This table contains the estimated Vickers hardness and elastic constant C11 of 9 crystals of two elements. All values were obtained from calculations with SevenNet-l3i5+D3(BJ) in SevenNet 0.13.0.

```
crystal    structure  estimated Vickers hardness (GPa)  C11 (GPa)
InAs     zinc blende                              3.06      74.51
InAs        wurtzite                              3.14      83.65
GaAs        wurtzite                              4.08     101.52
GaAs     zinc blende                              4.16      90.48
AlAs        wurtzite                              4.49     115.51
AlAs     zinc blende                              4.51      97.98
BAs      zinc blende                              8.84     190.10
SiC         wurtzite                             18.52     401.40
SiC           P6_3mc                             18.87     399.24
```

Crystals with a higher elastic constant C11 tend to have a higher estimated Vickers hardness as well, although the relation is not strict. The tendency does not hold for GaAs (wurtzite) and GaAs (zinc blende). The elastic constant C11 is 101.52 GPa for GaAs (wurtzite) and 90.48 GPa for GaAs (zinc blende), but the estimated Vickers hardness of GaAs (wurtzite), 4.08 GPa, is lower than the 4.16 GPa of GaAs (zinc blende).